Listed below are 9 crystals of space group P-6m2 together with their volume per atom, net spin moment per atom and formation energy. All values were calculated with PBE+U using VASP.

| crystal | volume per atom (Å³) | net moment per atom (μB) | formation energy (eV/atom) |
|---|---|---|---|
| Eu5Ge5Pb | 27.9 | 3.2 | -0.431 |
| Eu3Ni7B2 | 14.7 | 1.8 | -0.172 |
| Eu4Au9Hg13 | 25.1 | 1.1 | -0.299 |
| GdNi6As4 | 14.1 | 0.6 | -0.463 |
| EuRh6Si3Ge | 15.2 | 0.6 | -0.792 |
| EuRh6Ge4 | 16.1 | 0.6 | -0.649 |
| Eu5Al3Ga2Sn | 27.3 | 0.0 | -0.477 |
| BaSr3Mn4O12 | 12.4 | 0.0 | -2.492 |
| GdPd6As4 | 17.4 | 0.0 | -0.562 |

The highest formation energy in the table is found for Eu3Ni7B2 (-0.172 eV/atom), the lowest for BaSr3Mn4O12 (-2.492 eV/atom). In general, the net spin moment per atom is larger where the formation energy is higher. This does not hold for every pair. Eu5Al3Ga2Sn has a higher formation energy than EuRh6Si3Ge (-0.477 eV/atom against -0.792 eV/atom), but a smaller net spin moment per atom (0.0 μB against 0.6 μB).